We calculated the mean nearest-neighbour distance and band gap of 13 films that contain arsenic with r2SCAN, using the unnamed code, and collect the results in the table below.

| crystal | crystal structure | film | mean nearest-neighbour distance (Å) | band gap (eV) |
|---|---|---|---|---|
| Ba2MgAs2(100) | Cmc2_1 | 9.1 Å | 2.85 | 0.832 |
| Ca3Ag3SbAs2(10-10) | P-62m | 18.7 Å | 2.82 | 0.000 |
| LaAs2(010) | P2_1/c | 13.7 Å | 2.66 | 0.000 |
| Sr2ZnAsP(100) | Cmc2_1 | 8.4 Å | 2.61 | 0.905 |
| Nb2As3P(010) | Cm | 8.3 Å | 2.53 | 0.000 |
| GaInAs2(11-20) | P3m1 | 8.3 Å | 2.50 | 1.576 |
| GaAs(10-10) | wurtzite | 17.5 Å | 2.43 | 1.181 |
| CdGeAsP(11-20) | R3m | 6.1 Å | 2.41 | 0.000 |
| PdAsSe(110) | P2_13 | 4.3 Å | 2.40 | 0.184 |
| GaNiPdAs(010) | Pmn2_1 | 16.9 Å | 2.40 | 0.000 |
| Al3As2P(11-20) | P3m1 | 8.0 Å | 2.38 | 1.591 |
| VCrAs2(010) | Pmc2_1 | 18.5 Å | 2.38 | 0.000 |
| AlGaAsN(11-20) | P3m1 | 5.4 Å | 1.99 | 0.859 |

We find no evident connection between the band gap and the mean nearest-neighbour distance for this set of crystals. Values of the mean nearest-neighbour distance span the interval between 1.99 Å, found for AlGaAsN(11-20), and 2.85 Å, found for Ba2MgAs2(100).